### A comparison of bulk modulus and Young's modulus in crystals that contain cadmium

The table below lists the bulk modulus and Young's modulus of 21 crystals that contain cadmium. All values were calculated with MACE-MPA-0 in MACE.

```
crystal         structure  bulk modulus (GPa)  Young's modulus (GPa)
ZnCdGe2O4              Cm                19.1                   24.6
Cd2SeS              P-4m2                44.4                   36.5
CdPbTeSe              R3m                37.7                   39.5
MgCd3Se2S2          P-42m                45.5                   39.6
ZnCdCu2O4              Pm               108.1                   52.6
MgZn4CdSe6             C2                50.5                   55.4
MgCd2N2            I4/mmm                95.5                   62.9
Cd3Pd          Cu3Au type                77.5                   63.3
Zn3CdSeS3            Amm2                58.6                   65.4
ZnCdO2               Cmmm               101.1                   65.8
CdCu2SnO4            P312               101.8                   83.1
Zr2AlIn2CdNi4        Amm2               105.1                   94.1
MgZn4CdO6              Cm               115.5                   94.9
Mg3CdO4             P-43m                94.1                   96.5
CdSn2O5              Cmcm               130.0                   96.6
Zn7CdO8              Amm2               119.8                   99.5
Be4CdAu3               R3               146.6                  115.1
CdCoO2               Pmmm               133.3                  139.7
Mn3Cd2O5           I4/mmm               152.6                  143.2
Mg3ZnCd2O6           C2/m               138.3                  166.7
ZnCdSi4O10           Amm2               167.8                  184.0
```

- ZnCdSi4O10 has the highest Young's modulus in the table (184.0 GPa), while the lowest Young's modulus belongs to ZnCdGe2O4 (24.6 GPa).
- There is a general tendency for the Young's modulus and the bulk modulus to rise together, so a higher Young's modulus usually comes with a higher bulk modulus.
- An exception is Mg3CdO4: its Young's modulus is higher than that of ZnCdCu2O4 (96.5 GPa against 52.6 GPa), yet its bulk modulus is lower (94.1 GPa against 108.1 GPa).
- The 5 crystals that contain selenium have a mean Young's modulus of 47.3 GPa, while the others have a mean Young's modulus of 98.9 GPa.